Data set: elastic constant C11, elastic constant C12 and elastic constant C44 of crystals of space group P4/mmm

This table lists the elastic constant C11, elastic constant C12 and elastic constant C44 of 11 crystals of space group P4/mmm. We calculate all values with r2SCAN+rVV10 in the unnamed code.

```
crystal    C11 (GPa)  C12 (GPa)  C44 (GPa)
CdPbS2           111      65.15      22.91
BaMg4Si3         120      23.62      52.24
ScPb2SbO6        280     113.50      87.05
Mg2ZrTiO6        293     172.67      58.33
MnAl             308      17.74     130.34
ZrTiPb2O6        313     137.04      85.06
Sr2ZrTiO6        325     127.81      96.92
HfAl2SnO6        383     160.74     145.19
SrHfAl2O6        395     152.65     162.18
CaHfAl2O6        421     133.65     154.84
MgHfAl2O6        442     116.25     113.21
```

The elastic constant C11 and the elastic constant C44 tend to rise together: a higher elastic constant C11 usually comes with a higher elastic constant C44. The tendency does not hold for Sr2ZrTiO6 and MnAl. Although Sr2ZrTiO6 has a higher elastic constant C11 (325 GPa, against 308 GPa for MnAl), its elastic constant C44 of 96.92 GPa is lower than the 130.34 GPa of MnAl.

MgHfAl2O6 and HfAl2SnO6 give another counterexample. Compared with HfAl2SnO6, MgHfAl2O6 shows a higher elastic constant C11 (442 GPa versus 383 GPa) together with a lower elastic constant C44 (113.21 GPa versus 145.19 GPa). Averaged over the 5 crystals that contain aluminium, the elastic constant C44 comes to 141.15 GPa. The other crystals give a mean of 67.08 GPa. The elastic constant C44 ranges from 22.91 GPa for CdPbS2 to 162.18 GPa for SrHfAl2O6.